**Overview of Young's modulus and elastic constant C13 for crystals that contain phosphorus**

For 16 crystals that contain phosphorus, the table lists Young's modulus and elastic constant C13. These are calculated values, obtained with PET-OMAD-S in UPET.

```json
[
  {"crystal": "Cd2PCl", "structure": "R3m", "Young's modulus (GPa)": 30, "C13 (GPa)": 13},
  {"crystal": "TaP", "structure": "WC type", "Young's modulus (GPa)": 284, "C13 (GPa)": 168},
  {"crystal": "Ga2AsP", "structure": "P-4m2", "Young's modulus (GPa)": 103, "C13 (GPa)": 53},
  {"crystal": "Al7As5P2", "structure": "R3m", "Young's modulus (GPa)": 96, "C13 (GPa)": 38},
  {"crystal": "Na2Mg3P2S", "structure": "P4/mmm", "Young's modulus (GPa)": 75, "C13 (GPa)": 23},
  {"crystal": "GaInSbP3", "structure": "P3m1", "Young's modulus (GPa)": 40, "C13 (GPa)": 32},
  {"crystal": "TaWMoP3", "structure": "P-6", "Young's modulus (GPa)": 292, "C13 (GPa)": 187},
  {"crystal": "Ga3InAsP3", "structure": "P3m1", "Young's modulus (GPa)": 95, "C13 (GPa)": 33},
  {"crystal": "AlGa2In3P6", "structure": "P31m", "Young's modulus (GPa)": 89, "C13 (GPa)": 38},
  {"crystal": "In3SbP2", "structure": "P3m1", "Young's modulus (GPa)": 63, "C13 (GPa)": 32},
  {"crystal": "GaInP2", "structure": "P3m1", "Young's modulus (GPa)": 89, "C13 (GPa)": 37},
  {"crystal": "BPSe4", "structure": "I-4", "Young's modulus (GPa)": 43, "C13 (GPa)": 27},
  {"crystal": "Al3BAs2P2", "structure": "P3m1", "Young's modulus (GPa)": 112, "C13 (GPa)": 45},
  {"crystal": "Ga3InB2P6", "structure": "P3m1", "Young's modulus (GPa)": 125, "C13 (GPa)": 46},
  {"crystal": "In2PN", "structure": "P-4m2", "Young's modulus (GPa)": 103, "C13 (GPa)": 70},
  {"crystal": "LuAlP2", "structure": "P3m1", "Young's modulus (GPa)": 43, "C13 (GPa)": 52}
]
```

In most cases a higher Young's modulus goes with a higher elastic constant C13, although there are exceptions. The trend breaks down for Ga3InAsP3 and LuAlP2. Although Ga3InAsP3 has the higher Young's modulus of the two (95 GPa and 43 GPa), its elastic constant C13 is lower than that of LuAlP2 (33 GPa and 52 GPa). TaWMoP3 has the highest elastic constant C13 in the table, at 187 GPa, and Cd2PCl the lowest, at 13 GPa.